Calculations with SevenNet-l3i5 in SevenNet 0.13.0 gave the density and volume per atom for 20 crystals that contain tantalum, which are tabulated below. The mean atomic mass was not a result of the calculations but followed from the chemical formula.

```
crystal        structure  mean atomic mass (u)  density (g/cm³)  volume per atom (Å³)
YTaPb2S6            C2/m                 87.66             5.88                  24.7
TaReSi2Pb2          C2/m                139.62            12.71                  18.2
TaAs           NiAs type                127.94            12.10                  17.6
Ta3Si              Pm-3n                142.73            14.21                  16.7
TaMo3             P4/mmm                117.20            11.86                  16.4
HfTi4Ta5Si6         Amm2                 90.20             9.49                  15.8
ZrTaC               P3m1                 94.73            10.07                  15.6
TaAl2Cu           P4/mmm                 74.61             8.34                  14.8
TiTaSi4           P2_1/m                 56.86             6.36                  14.8
Ti3TaSi8              Cm                 45.77             5.20                  14.6
Ta3VO10               Pm                 53.84             6.49                  13.8
Sr2TaRuO6           C2/m                 55.33             7.06                  13.0
Na2TaNbO6             Pm                 41.58             5.37                  12.9
YTaO4               P2/c                 55.64             7.28                  12.7
TiTaN2              P3m1                 64.21             8.41                  12.7
ZrTaN2               P-6                 75.05            10.08                  12.4
Hf2TaC2N           P-3m1                 95.99            13.45                  11.8
HfTaC2              R-3m                 95.87            13.45                  11.8
HfTaNbC3            I4mm                 81.40            11.50                  11.8
ZrHfTa4Nb6N12         Cm                 71.63            10.78                  11.0
```

The highest density in the table was found for Ta3Si, at 14.21 g/cm³, and the lowest for Ti3TaSi8, at 5.20 g/cm³. Crystals with a higher density mostly showed a higher mean atomic mass as well. The comparison of TiTaN2 with YTaPb2S6 ran counter to this: a density of 8.41 g/cm³ against 5.88 g/cm³ came with a mean atomic mass of 64.21 u against 87.66 u, so the mean atomic mass of TiTaN2 was lower. Density is the mean atomic mass divided by the volume per atom. For YTaPb2S6, the volume per atom of 24.7 Å³, against 12.7 Å³ for TiTaN2, was large enough to make it the less dense crystal even though its atoms were heavier. HfTaNbC3 and ZrTaC also departed from the trend. Although the density of HfTaNbC3 (11.50 g/cm³) was higher than that of ZrTaC (10.07 g/cm³), the mean atomic mass of HfTaNbC3 was lower, at 81.40 u compared with 94.73 u. The comparison of ZrTaC and HfTaNbC3 showed that the heavier atoms of ZrTaC were outweighed by the room they occupied. Its volume per atom was 15.6 Å³, against 11.8 Å³, and since density is mean atomic mass divided by volume per atom, ZrTaC was the less dense of the two. Grouping the crystals showed a mean density of 6.55 g/cm³ for the 4 that contain oxygen, against 10.24 g/cm³ for all others.

Calculations of this kind did not establish whether all of these crystals can be made, and some exist only on paper.